## A comparison of point defects in crystals that contain germanium by outward shift of the neighbours, maximum shift of a host atom and defect formation energy

In the table I have put together the outward shift of the neighbours, maximum shift of a host atom and defect formation energy of 16 point defects in crystals that contain germanium. I calculated every value myself in GPAW 26.7.0 at the PBEsol level.

```
crystal,crystal structure,defect,mean outward shift of neighbours (Å),max. shift of a host atom (Å),defect formation energy (eV)
Si8Ge7C,C2,"Si vacancy (site 4 of 4), cell of 31 atoms",0.297,0.578,2.3
GeSb2Te3Se,–,"Te-on-Se antisite, sheet, cell of 28 atoms",0.087,0.165,0.2
GeP3,R-3m,"Ge vacancy, cell of 31 atoms",0.065,0.096,1.3
HfAgGe,I4/mmm,"Ag-on-Ge antisite, cell of 30 atoms",0.052,0.083,1.9
SiGe5,C222_1,"Ge-on-Si antisite, cell of 24 atoms",0.036,0.038,0.1
SiGe,P-3m1,"Ge-on-Si antisite (next to 4 Si), −1.2% biaxial strain in the (0001) plane, cell of 32 atoms",0.034,0.043,0.0
Nb3Ge,Pm-3n,"Nb-on-Ge antisite, cell of 32 atoms",0.029,0.034,-0.6
SiGe5N8,Pm,"N vacancy (site 1 of 8), cell of 27 atoms",-0.083,0.196,3.5
SiGeO4,C222_1,"Si-on-Ge antisite, cell of 24 atoms",-0.126,0.146,-3.5
SiGe2C,P-4m2,"Ge vacancy, cell of 31 atoms",-0.153,0.583,1.5
Si5Ge3Sn2,Cm,"Si-on-Sn antisite (next to 2 Ge and 2 Si), cell of 30 atoms",-0.174,0.182,-0.1
GeBiSbTe4,–,"Ge-on-Te antisite (next to 3 Bi and 3 Sb), sheet, cell of 28 atoms",-0.192,0.290,1.5
Si2Ge3Sn,P3m1,"Sn vacancy, cell of 23 atoms",-0.407,0.622,1.8
Si3Ge2,Imm2,"Si vacancy (next to 1 Ge and 3 Si), cell of 29 atoms",-0.536,2.135,2.6
Si5Ge3,Cm,"Ge vacancy (site 3 of 3), cell of 31 atoms",-0.579,1.984,2.8
Ge3SnTe4,Cm,"Te vacancy (site 2 of 3), cell of 23 atoms",-0.592,3.152,1.8
```

- Of all the crystals in the table, the N vacancy in SiGe5N8 has the highest defect formation energy (3.5 eV) and the Si-on-Ge antisite in SiGeO4 the lowest (-3.5 eV).
- There is a rough trend in the table. The crystals with a larger maximum shift of a host atom usually also have a higher defect formation energy.
- For the Te vacancy in Ge3SnTe4 and the N vacancy in SiGe5N8, the relation is reversed. The maximum shift of a host atom of the Te vacancy in Ge3SnTe4 is larger (3.152 Å against 0.196 Å), but its defect formation energy is lower (1.8 eV against 3.5 eV).

The defects are neutral, and their energies are for atoms exchanged with the pure elements.